## Computed values for crystals of two elements: effective hole mass, mean nearest-neighbour distance, elastic constant C44 and Poisson's ratio

The table summarizes PBE results from GPAW for the effective hole mass, mean nearest-neighbour distance, elastic constant C44 and Poisson's ratio of 8 crystals of two elements.

| crystal | hole mass (mₑ) | mean nearest-neighbour distance (Å) | C44 (GPa) | Poisson's ratio |
|---|---|---|---|---|
| GeC7 (P-43m) | 0.348 | 1.658 | 335.0 | 0.137 |
| SiC (P6_3mc) | 0.611 | 1.898 | 158.6 | 0.166 |
| Si7Ge (P-43m) | 0.203 | 2.380 | 72.0 | 0.214 |
| LiBr (rock salt) | 1.103 | 2.757 | 19.2 | 0.247 |
| PbSe (rock salt) | 0.122 | 3.106 | 17.0 | 0.260 |
| AlP (wurtzite) | 0.436 | 2.384 | 37.4 | 0.268 |
| ScN (P6_3/mmc) | 0.346 | 2.149 | 132.0 | 0.310 |
| CdSe (wurtzite) | 0.180 | 2.678 | 13.1 | 0.343 |

The Poisson's ratio and the elastic constant C44 tend to run counter to each other, with a higher Poisson's ratio generally accompanied by a lower elastic constant C44. ScN does not fit this tendency: its Poisson's ratio is higher than that of LiBr (0.310 against 0.247), yet its elastic constant C44 is higher (132.0 GPa against 19.2 GPa). Of all entries, CdSe shows the highest Poisson's ratio, 0.343, and GeC7 the lowest, 0.137.